# Calculated mean nearest-neighbour distance and minimum direct gap for crystals of two elements

For 17 crystals of two elements, the mean nearest-neighbour distance and minimum direct gap were computed at the RPBE+D3 level in GPAW 26.7.0 and are listed here.

```
crystal    structure  mean nearest-neighbour distance (Å)  minimum direct gap (eV)
GaP             R-3m                               2.3106                      1.2
BP       zinc blende                               1.9673                      3.4
AlSb     zinc blende                               2.6801                      1.5
SnSe2         P6_3mc                               2.7449                      0.8
AlSb        wurtzite                               2.6777                      1.1
CdTe        wurtzite                               2.8396                      0.9
ZnTe        wurtzite                               2.6530                      1.4
GaN      zinc blende                               1.9880                      1.5
InP         wurtzite                               2.5672                      0.7
InTe             R3m                               2.8331                      0.3
GaSe             R3m                               2.4764                      0.8
BAs      zinc blende                               2.0807                      3.3
AlAs     zinc blende                               2.4709                      2.0
AlP      zinc blende                               2.3761                      3.3
InP      zinc blende                               2.5689                      0.6
GaP      zinc blende                               2.3916                      1.7
GaSe        P6_3/mmc                               2.4764                      0.8
```

In most cases, the crystals with the larger mean nearest-neighbour distance showed the smaller minimum direct gap. AlSb (zinc blende) and GaSe (R3m) went against the tendency. The mean nearest-neighbour distance was larger for AlSb (zinc blende) (2.6801 Å) than for GaSe (R3m) (2.4764 Å), while the minimum direct gap of AlSb (zinc blende) (1.5 eV) was larger than that of GaSe (R3m) (0.8 eV). We saw the same kind of deviation for CdTe and InP (zinc blende). Here CdTe showed the larger mean nearest-neighbour distance (2.8396 Å, compared with 2.5689 Å for InP (zinc blende)), but the minimum direct gap computed for CdTe, 0.9 eV, was larger than the 0.6 eV computed for InP (zinc blende). AlP and GaP (zinc blende) were close in mean nearest-neighbour distance, at 2.3761 Å and 2.3916 Å, yet far apart in minimum direct gap, at 3.3 eV and 1.7 eV.